Band gap and density across crystals of space group R-3m that contain oxygen

For 13 crystals of space group R-3m that contain oxygen, the band gap and density were computed at the PBE level with VASP. The table gives the results. Unlike the other columns, the mean atomic mass comes from the formula and not from the calculations.

| crystal | mean atomic mass (u) | band gap (eV) | density (g/cm³) |
|---|---|---|---|
| Sn4BiSb3O14 | 58 | 2.044 | 7.0 |
| Ca8ZnSnO10 | 33 | 1.713 | 3.9 |
| Zr2HfTi2O10 | 41 | 1.698 | 6.5 |
| Mg3Cd2O5 | 38 | 1.625 | 5.6 |
| NaRhO2 | 39 | 1.189 | 5.9 |
| Cu2SO | 44 | 0.000 | 6.1 |
| CaTi4O8 | 28 | 0.000 | 3.5 |
| CoAg2O2 | 61 | 0.000 | 8.3 |
| Fe3BiO8 | 42 | 0.000 | 5.6 |
| Zr4HfC2O3 | 62 | 0.000 | 8.1 |
| Ti2CO | 31 | 0.000 | 5.1 |
| Zr2CO | 53 | 0.000 | 6.8 |
| Hf2CO | 96 | 0.000 | 13.0 |

The table shows a tendency for the mean atomic mass to rise along with the density. Compare NaRhO2 and Fe3BiO8: the density is 5.9 g/cm³ for NaRhO2 and 5.6 g/cm³ for Fe3BiO8, while the mean atomic mass is 39 u and 42 u. Against the tendency, the mean atomic mass of NaRhO2 is lower. For Fe3BiO8, the heavier atoms are outweighed by the space they fill. Its volume per atom is 12.5 Å³, compared with 11.2 Å³ for NaRhO2, which makes Fe3BiO8 the less dense of the two. Each step in Ti2CO 5.1 g/cm³, Zr2CO 6.8 g/cm³, Hf2CO 13.0 g/cm³ takes one element one period further down its group, and each step raises the density. Averaged over the 3 crystals that contain hafnium, the density is 9.2 g/cm³. The remaining crystals average 5.8 g/cm³. Calculations with PBE usually underestimate band gaps relative to measurement.